# Density of states near the Fermi level, change in volume per atom and distance to the site's neighbours for point defects in crystals that contain germanium

For 9 point defects in crystals that contain germanium, the density of states near the Fermi level, change in volume per atom and distance to the site's neighbours were calculated with PBE in CP2K. The values are given below.

```
crystal     crystal structure                                                                defect  DOS within 0.4 eV of the Fermi level (states/eV per atom)  change in volume (%)  mean distance to neighbours (Å)
Ge15Sn                     Cm                                             B-doped, cell of 32 atoms                                                       0.10                -3.425                           2.1779
Si3Ge4Sn                  R3m                                            Al-doped, cell of 32 atoms                                                       0.09                -1.660                           2.4656
TiNbSi2Ge2                 C2                                                                 25% W                                                       0.36                -0.993                           2.7404
Si7Ge                      R3  Al-doped, −1.5% biaxial strain in the (0001) plane, cell of 32 atoms                                                       0.14                -0.033                           2.4607
Ge4Sn                    C2/m                                                               4.17% P                                                       0.13                 0.102                           2.5343
Hf4Co7Ge6               Im-3m                                                                25% Zr                                                       0.51                 0.507                           2.8115
WSiGe                  P4/mmm                                                                25% Zn                                                       0.33                 1.223                           2.7011
SiGe2Sn                  P3m1                        25% As, +2% biaxial strain in the (0001) plane                                                       0.36                 2.457                           2.6931
MoGe2                    Pnma                                                              12.5% Sb                                                       0.25                 4.051                           2.9470
```

Of all entries, the density of states near the Fermi level is highest for Hf4Co7Ge6 with 25% Zr, at 0.51 states/eV per atom, and lowest for Al-doped Si3Ge4Sn, at 0.09 states/eV per atom. A larger distance to the site's neighbours tends to go with a higher density of states near the Fermi level, though not in every case. An exception is MoGe2 with 12.5% Sb: its distance to the site's neighbours is larger than that of SiGe2Sn with 25% As (2.9470 Å against 2.6931 Å), yet its density of states near the Fermi level is lower (0.25 states/eV per atom against 0.36 states/eV per atom). Mean density of states near the Fermi level: 0.17 states/eV per atom for the 4 crystals that contain tin, 0.32 states/eV per atom for all others.